We look at the band gap, effective hole mass and effective electron mass of 10 crystals that contain aluminium. The numbers are calculated, not measured. The method is PBEsol+D3, and the program is SIESTA. Structure relaxation was done separately, with r2SCAN. The mean atomic mass is not a calculated result. It follows directly from the formula.

```
crystal,band gap (eV),hole mass (mₑ),mean atomic mass (u),electron mass (mₑ)
Al2SiO5 (P-1),5.6,2.41,20,0.406
Al3InO6 (R3),3.7,2.17,29,0.358
AlInO3 (R3c),2.4,2.64,38,0.284
Al2Ga3InN6 (R3),2.1,0.53,38,0.197
AlGaAg2S4 (I-4),1.6,0.59,55,0.187
Al2In3P5 (I-4m2),1.2,0.23,55,0.174
AlGaAg2Se4 (I-4),0.9,0.28,79,0.104
AlGa2In3P6 (Pm),1.2,0.21,58,0.103
AlGaAg2Te4 (I-4),0.8,0.18,103,0.082
AlGa3As3P (Cm),1.0,0.15,61,0.080
```

Crystals with a larger effective hole mass mostly have a larger effective electron mass as well. This is a tendency, not a strict rule. AlInO3 and Al2SiO5 do not fit the tendency. AlInO3 has a larger effective hole mass (2.64 mₑ, against 2.41 mₑ for Al2SiO5). Its effective electron mass is smaller all the same (0.284 mₑ, against 0.406 mₑ). Among the crystals that contain oxygen, 3 in all, the mean effective hole mass is 2.41 mₑ. Among the remaining ones it is 0.31 mₑ. In AlGaAg2S4 0.59 mₑ, AlGaAg2Se4 0.28 mₑ, AlGaAg2Te4 0.18 mₑ, one element moves down its group. At each step the effective hole mass decreases.